## Results for films with (001) faces: work function and density of states near the Fermi level

The table covers 8 films with (001) faces. Its columns give the work function and density of states near the Fermi level. Every value comes from a calculation with PBE in Quantum ESPRESSO 7.5.

| crystal | crystal structure | film | work function (eV) | DOS within 0.2 eV of the Fermi level (states/eV per atom) |
|---|---|---|---|---|
| Ag(001) | fcc | 12.4 Å | 4.239 | 0.3 |
| Ni2Ag3(001) | – | 10 Å, Ni at the surface | 4.600 | 1.7 |
| TiCoSi(001) | Pnma | 6.9 Å | 3.830 | 1.2 |
| Mn3Co2O5(001) | – | 11 Å, Co at the surface | 3.807 | 0.6 |
| Ni2SiGe(001) | – | 12 Å, Ge at the surface | 4.437 | 0.5 |
| Li3Mg2(001) | C2/m | 8.9 Å | 3.132 | 0.5 |
| NiSi(001) | P2_13 | 11.3 Å | 4.709 | 0.4 |
| Ta3Nb2C5(001) | – | 11 Å, Nb at the surface | 3.579 | 0.3 |

Sorting by the density of states near the Fermi level does not sort the work function in any clear way. The work function ranges from 3.132 eV for Li3Mg2(001) to 4.709 eV for NiSi(001).